## Formation energy, density and bulk modulus for crystals of space group P2/m

For 15 crystals of space group P2/m, the formation energy, density and bulk modulus were calculated in MACE at the MACE-MPA-0+D3(BJ) level and are listed in the table.

| crystal | formation energy (eV/atom) | density (g/cm³) | bulk modulus (GPa) |
|---|---|---|---|
| WMoTeSe3 | -0.5192 | 8.2 | 57.7 |
| HfGeSn2O8 | -2.3386 | 7.3 | 195.2 |
| BiSbTe3 | -0.1969 | 7.2 | 38.1 |
| Bi2SeS2 | -0.4796 | 7.0 | 38.5 |
| TiPtSe2S2 | -0.7521 | 6.6 | 35.9 |
| Y2ScInN4 | -1.4116 | 6.2 | 173.8 |
| CdPbI4 | -0.9246 | 6.0 | 13.8 |
| GeSn3Se8 | -0.3510 | 5.9 | 26.5 |
| Sb4Te3S3 | -0.2154 | 5.8 | 30.5 |
| Si2GeSnO8 | -2.3217 | 5.5 | 243.7 |
| ZrSi2GeO8 | -2.7045 | 5.1 | 249.3 |
| ZrHf2TiS8 | -1.5942 | 4.9 | 44.8 |
| ZnCdH4O4 | -1.2649 | 4.5 | 57.9 |
| Mg4TiSnO8 | -2.7622 | 4.3 | 149.4 |
| MgZnH4O4 | -1.6344 | 3.2 | 72.0 |

The formation energy and the bulk modulus tend to move in opposite directions: where the formation energy is higher, the bulk modulus is usually lower. The tendency does not hold for BiSbTe3 and CdPbI4. With a formation energy of -0.1969 eV/atom against -0.9246 eV/atom, BiSbTe3 still has a bulk modulus of 38.1 GPa, which is higher than the 13.8 GPa of CdPbI4.